**Calculated minimum direct gap, electron affinity and mean nearest-neighbour distance of films with (001) faces**

The table below lists the minimum direct gap, electron affinity and mean nearest-neighbour distance of 10 films with (001) faces, which I calculated with PBEsol in VASP.

| crystal | crystal structure | film | minimum direct gap (eV) | electron affinity (eV) | mean nearest-neighbour distance (Å) |
|---|---|---|---|---|---|
| LiF(001) | rock salt | 22.0 Å | 7.1 | 0.7 | 1.996 |
| Na2Li3F5(001) | – | 10 Å, Na at the surface | 5.7 | 0.7 | 2.002 |
| NaClO3(001) | P2_1/m | 6.2 Å | 5.4 | 1.4 | 1.705 |
| LiBr(001) | – | 14 Å, Li at the surface | 5.0 | 1.7 | 2.649 |
| TeO2(001) | P4_32_12 | 11.2 Å | 3.0 | 3.1 | 1.901 |
| AgCl(001) | rock salt | 16.3 Å | 2.2 | 4.5 | 2.700 |
| MgSe(001) | rock salt | 16.3 Å | 2.1 | 3.4 | 2.682 |
| GeO2(001) | Pbcn | 7.2 Å | 2.0 | 5.4 | 1.790 |
| In2O3(001) | C2/m | 6.6 Å | 1.0 | 5.8 | 2.149 |
| TlHgSe(001) | – | 7 Å, Tl at the surface | 0.4 | 3.9 | 2.911 |

- Where the electron affinity is larger, the minimum direct gap is mostly smaller.
- I would point to GeO2(001) and TlHgSe(001) as a case that goes against this. Although GeO2(001) has the larger electron affinity (5.4 eV, compared with 3.9 eV), its minimum direct gap (2.0 eV) is larger than that of TlHgSe(001) (0.4 eV).
- Among the 3 crystals that contain lithium, the minimum direct gap averages 5.9 eV. Among the others it averages 2.3 eV.